Calculated values for crystals of two elements, minimum direct gap and effective electron mass

For 9 crystals of two elements we calculated the minimum direct gap and effective electron mass with LDA, using GPAW. The results are collected in the table below. Before these calculations, all structures had been relaxed with PBEsol.

| crystal | structure | minimum direct gap (eV) | electron mass (mₑ) |
|---|---|---|---|
| BeCl2 | P3_121 | 6.28 | 0.393 |
| Al2O3 | R-3c | 6.08 | 0.389 |
| ZnF2 | P3_121 | 3.58 | 0.503 |
| Li2Te | antifluorite | 3.15 | 0.349 |
| Mg3P2 | P-3m1 | 1.68 | 0.333 |
| BeF2 | P3_121 | 8.14 | 0.608 |
| Ge3N4 | I-43d | 1.97 | 0.221 |
| CaSe | P6_3/mmc | 2.34 | 0.525 |
| CdS | P6_3mc | 0.88 | 0.101 |

The table shows a positive tendency between effective electron mass and minimum direct gap. A larger effective electron mass mostly comes with a larger minimum direct gap. CaSe and Al2O3 go against this tendency. The effective electron mass of CaSe (0.525 mₑ) is larger than that of Al2O3 (0.389 mₑ), yet its minimum direct gap (2.34 eV) is smaller than the minimum direct gap of Al2O3 (6.08 eV). The effective electron mass spans a range from 0.101 mₑ for CdS up to 0.608 mₑ for BeF2.